Calculated mean nearest-neighbour distance and surface energy of films that contain antimony

PET-MAD-S 1.6 calculations in UPET gave the mean nearest-neighbour distance and surface energy listed here for 11 films that contain antimony.

| crystal | crystal structure | film | mean nearest-neighbour distance (Å) | surface energy (J/m²) |
|---|---|---|---|---|
| Ga3Sb2As(100) | Imm2 | 8.6 Å | 2.5120 | 0.6 |
| InSb(10-10) | wurtzite | 8.1 Å | 2.7905 | 0.4 |
| Sn2Sb2Te5(010) | Cm | 9.3 Å | 2.9312 | 0.2 |
| In3Sb2As(010) | Imm2 | 6.8 Å | 2.7120 | 0.5 |
| AlGa2SbP2(11-20) | P3m1 | 6.1 Å | 2.3895 | 0.7 |
| Ga3InSb4(11-20) | R3m | 4.5 Å | 2.6415 | 0.4 |
| Ba2AgSb(110) | Heusler | 11.8 Å | 3.5265 | 0.5 |
| Al2Ga3Sb5(11-20) | R3m | 8.8 Å | 2.6473 | 0.6 |
| BiSb(11-20) | R3m | 6.7 Å | 2.8672 | 0.6 |
| B3SbAsP(11-20) | P3m1 | 3.4 Å | 1.9548 | 1.0 |
| Al6SbAsP4(010) | Cm | 6.0 Å | 2.3725 | 1.0 |

The largest mean nearest-neighbour distance belongs to Ba2AgSb(110) (3.5265 Å), the smallest to B3SbAsP(11-20) (1.9548 Å). The mean nearest-neighbour distance mostly falls as the surface energy rises: a higher surface energy tends to come with a smaller mean nearest-neighbour distance. The trend fails for BiSb(11-20) against Ga3InSb4(11-20). With the higher surface energy (0.6 J/m² against 0.4 J/m²), BiSb(11-20) has the larger mean nearest-neighbour distance (2.8672 Å against 2.6415 Å). A further exception concerns Ba2AgSb(110) and InSb(10-10). Although the surface energy of Ba2AgSb(110) is higher (0.5 J/m² against 0.4 J/m²), its mean nearest-neighbour distance is larger (3.5265 Å against 2.7905 Å).